Calculated maximum atomic spin moment and maximum gap near the Fermi level for point defects in crystals that contain lithium

The table lists the maximum atomic spin moment and maximum gap near the Fermi level of 18 point defects in crystals that contain lithium, calculated with LDA in GPAW. The geometries used here were relaxed with PBE in an earlier step.

| crystal | crystal structure | defect | max. spin moment of an atom (μB) | max. gap near the Fermi level (eV) |
|---|---|---|---|---|
| LiF | rock salt | F vacancy, cell of 31 atoms | 0.03 | 6.0 |
| Li2TaNbO6 | R3 | Sn-doped, cell of 40 atoms | 0.06 | 3.4 |
| LiPF6 | R-3 | Ge-doped, +3% biaxial strain in the (0001) plane, cell of 32 atoms | 0.09 | 6.5 |
| LiH2N | I-4 | Li vacancy (14-fold site), cell of 31 atoms | 0.10 | 2.7 |
| Na2LiF3 | P-3m1 | Na vacancy, cell of 23 atoms | 0.10 | 6.5 |
| LiBiF6 | R-3 | Hf-doped, cell of 32 atoms | 0.11 | 4.7 |
| Li5PCl2 | P2/m | Mg-doped, cell of 32 atoms | 0.11 | 0.8 |
| NaLiNb2O6 | R3 | 25% Ti | 0.11 | 2.9 |
| Li3N | P6/mmm | Li vacancy (2-fold site), +1% biaxial strain in the (0001) plane, cell of 31 atoms | 0.14 | 1.1 |
| Li6MoGeO8 | P2 | Li vacancy (site 5 of 6), cell of 31 atoms | 0.16 | 2.3 |
| LiYO2 | P2_1/c | Li-on-Y antisite, cell of 32 atoms | 0.20 | 4.1 |
| Li2Se | Immm | F interstitial, +0.5% biaxial strain in the (110) plane, cell of 25 atoms | 0.24 | 2.3 |
| Cs2LiCl3 | Cmcm | Te-doped, cell of 24 atoms | 0.35 | 2.9 |
| LiTaNbAgO6 | C2 | Nb interstitial, cell of 31 atoms | 0.36 | 1.1 |
| Li2GeTeO6 | R3 | Te vacancy, cell of 39 atoms | 0.45 | 1.3 |
| Li4IN | R-3m | 25% Ni | 0.72 | 0.8 |
| Li2MnCl4 | I4/mmm | Li-on-Mn antisite, cell of 28 atoms | 4.20 | 1.3 |
| LiMnF3 | P6_322 | Cu interstitial, cell of 31 atoms | 4.45 | 0.8 |

- The largest maximum atomic spin moment in the table belongs to the Cu interstitial in LiMnF3, at 4.45 μB, and the smallest to the F vacancy in LiF, at 0.03 μB.
- Where the maximum atomic spin moment is larger, the maximum gap near the Fermi level is usually smaller.
- The tendency fails for Te-doped Cs2LiCl3 and Mg-doped Li5PCl2. Although Te-doped Cs2LiCl3 has the larger maximum atomic spin moment, 0.35 μB against 0.11 μB, its maximum gap near the Fermi level of 2.9 eV is larger than the 0.8 eV of Mg-doped Li5PCl2.